For 12 point defects in crystals that contain oxygen, the gap between filled and empty levels and maximum atomic spin moment were calculated with PBEsol+U, using SIESTA. The results are collected in the following table. All structures used here had first been relaxed with PBE.

```
crystal,crystal structure,defect,gap between filled and empty levels (eV),max. spin moment of an atom (μB)
HfZnFe2O6,R3,"O vacancy (site 2 of 2), cell of 39 atoms",0.448,4.1
BaTi2PbO6,Imm2,25% Fe,0.000,3.6
Mn3Zn2O8,P6_3mc,"O vacancy (next to 3 Mn), cell of 25 atoms",0.000,3.5
MnNiO3,R-3,12.5% Mg,0.000,3.2
VCrO4,Cmcm,16.7% Mo,0.000,3.0
NiO,R-3m,"O vacancy, cell of 27 atoms",1.923,1.6
VS2O8,R3,"O vacancy (site 3 of 8), cell of 32 atoms",1.370,1.1
LiCuPO4,P-1,"N-doped, cell of 28 atoms",0.293,1.0
MgTa2O6,P4_2/mnm,"Mo-doped, cell of 36 atoms",0.070,0.8
MgSiO3,C2/m,"Ag-doped, cell of 30 atoms",0.000,0.4
Mg2Zn3O5,R-3m,"Ag-doped, cell of 40 atoms",0.000,0.3
CuScO2,R-3m,"H interstitial, cell of 29 atoms",0.477,0.2
```

Among the crystals of the table, the O vacancy in HfZnFe2O6 had the largest maximum atomic spin moment, at 4.1 μB, and the H interstitial in CuScO2 the smallest, at 0.2 μB. The values of the maximum atomic spin moment were scattered without a clear pattern when set against the gap between filled and empty levels.